Calculations with PBE, run in the unnamed plane-wave code, provide the outward shift of the neighbours, maximum shift of a host atom and defect formation energy of the 7 point defects in crystals that contain antimony in the table below.

| crystal | crystal structure | defect | mean outward shift of neighbours (Å) | max. shift of a host atom (Å) | defect formation energy (eV) |
|---|---|---|---|---|---|
| Y4Bi3Sb | Pm-3m | Sb-on-Bi antisite, cell of 32 atoms | -0.031 | 0.03 | -0.5 |
| Au2BiSbTe4 | P1 | Au vacancy (site 1 of 2), cell of 31 atoms | 0.169 | 0.21 | 0.3 |
| EuOs4Sb12 | Im-3 | Os vacancy, cell of 33 atoms | -0.017 | 0.04 | 0.9 |
| GeSnSb2Te5 | Cm | Sb vacancy (site 1 of 2), cell of 35 atoms | 0.138 | 0.40 | 1.0 |
| InSb | wurtzite | In-on-Sb antisite, cell of 36 atoms | -0.011 | 0.08 | 1.5 |
| Ga4Sb2AsP | Pm | P-on-Ga antisite (site 1 of 4), cell of 32 atoms | 0.027 | 0.15 | 1.8 |
| La4BiSb3 | Pm-3m | La vacancy (next to 6 Sb), cell of 31 atoms | 0.050 | 0.05 | 5.4 |

The smallest outward shift of the neighbours belongs to the Sb-on-Bi antisite in Y4Bi3Sb (-0.031 Å), the largest outward shift of the neighbours to the Au vacancy in Au2BiSbTe4 (0.169 Å). When we move to crystals whose outward shift of the neighbours is larger, the maximum shift of a host atom mostly becomes larger too. Compare the Au vacancy in Au2BiSbTe4 with the Sb vacancy in GeSnSb2Te5: the outward shift of the neighbours is 0.169 Å for the Au vacancy in Au2BiSbTe4 and 0.138 Å for the Sb vacancy in GeSnSb2Te5, while the maximum shift of a host atom is 0.21 Å and 0.40 Å. So the crystal with the larger outward shift of the neighbours here has the smaller maximum shift of a host atom. The defects are neutral, and their energies refer to atoms exchanged with the pure elements.